The elastic constant C12, lattice parameter c and minimum optical phonon frequency of 10 crystals of space group P-3m1 that contain antimony in this table come from PBEsol calculations in Quantum ESPRESSO.

```
crystal,C12 (GPa),c (Å),min. optical phonon at Γ (cm⁻¹)
NaLi2LaSb2,17.7,7.50,91.45
BaMg2Sb2,23.2,8.06,70.13
BaCa2Sb2,25.8,8.21,71.75
SrMg2Sb2,26.1,7.74,75.05
SrCa2Sb2,27.1,7.78,74.47
CaMg2Sb2,29.5,7.45,77.97
SrCd2Sb2,30.4,7.73,42.47
CaCd2Sb2,34.5,7.48,45.19
CaHg2Sb2,44.9,7.37,28.20
BaSn2Sb2,53.2,6.83,36.67
```

Where the elastic constant C12 is higher, the minimum optical phonon frequency is usually lower. CaMg2Sb2 does not fit this trend. Its elastic constant C12 is higher than that of BaMg2Sb2 (29.5 GPa against 23.2 GPa), yet its minimum optical phonon frequency is higher (77.97 cm⁻¹ against 70.13 cm⁻¹). CaMg2Sb2 77.97 cm⁻¹, SrMg2Sb2 75.05 cm⁻¹, BaMg2Sb2 70.13 cm⁻¹: only one element changes, down the group, and the minimum optical phonon frequency drops with each step. Of all crystals here, NaLi2LaSb2 has the highest minimum optical phonon frequency and CaHg2Sb2 the lowest. Split by whether they contain magnesium, the crystals give mean minimum optical phonon frequency values of 74.38 cm⁻¹ (3 crystals) and 55.74 cm⁻¹ (the rest).